Worked example: distance to the site's neighbours, change in volume per atom and density of states near the Fermi level of point defects in crystals that contain platinum

Here we look at 14 point defects in crystals that contain platinum. Their distance to the site's neighbours, change in volume per atom and density of states near the Fermi level were calculated with PBEsol, using the unnamed code, and are collected in the table.

```
crystal     crystal structure                      defect  mean distance to neighbours (Å)  change in volume (%)  DOS within 0.4 eV of the Fermi level (states/eV per atom)
Pt3Sn4                   R-3m                      25% Pb                            2.928                  2.85                                                        0.4
MnPt5P                 P4/mmm  Co-doped, cell of 28 atoms                            2.269                 −1.28                                                        0.5
VPt3               Cu3Au type  Ni-doped, cell of 32 atoms                            2.687                 −0.91                                                        1.0
TiPt3                P6_3/mmc                    8.33% Au                            2.777                  0.85                                                        0.6
NbPt2Si3               Pmc2_1  Ti-doped, cell of 24 atoms                            2.693                 −0.34                                                        0.3
Sr2Cd5Pt5                Amm2                      25% Ba                            3.543                  0.89                                                        0.4
Ni3Pt                    Cmmm                    8.33% Cu                            2.568                  0.42                                                        1.4
LiZn3CdPt3              P-4m2  Ag-doped, cell of 32 atoms                            2.751                  1.20                                                        0.3
PdPtGe                     Pm  Bi-doped, cell of 27 atoms                            2.780                  2.62                                                        0.2
Al2Pt            antifluorite  Zn-doped, cell of 24 atoms                            2.585                  0.07                                                        0.4
FePt3                  P4/mmm  Co-doped, cell of 32 atoms                            2.674                 −0.98                                                        0.9
In2Pt            antifluorite                    3.85% Ga                            2.637                 −0.74                                                        0.4
PtSn3P2                    P1                    8.33% Ge                            2.586                  0.52                                                        0.2
Ni3PtSi4                   Pm  Co-doped, cell of 32 atoms                            2.459                 −0.27                                                        0.3
```

The change in volume per atom ranges from −1.28 % for Co-doped MnPt5P up to 2.85 % for Pt3Sn4 with 25% Pb. On the whole, a larger distance to the site's neighbours goes with a larger change in volume per atom in this table. Not every pair follows this. Although Ni-doped VPt3 has a larger distance to the site's neighbours than Ni3Pt with 8.33% Cu (2.687 Å against 2.568 Å), its change in volume per atom is smaller (−0.91 % against 0.42 %). An almost equal distance to the site's neighbours does not guarantee a similar change in volume per atom. TiPt3 with 8.33% Au and Bi-doped PdPtGe have distances to the site's neighbours of 2.777 Å and 2.780 Å, yet changes in volume per atom of 0.85 % and 2.62 %.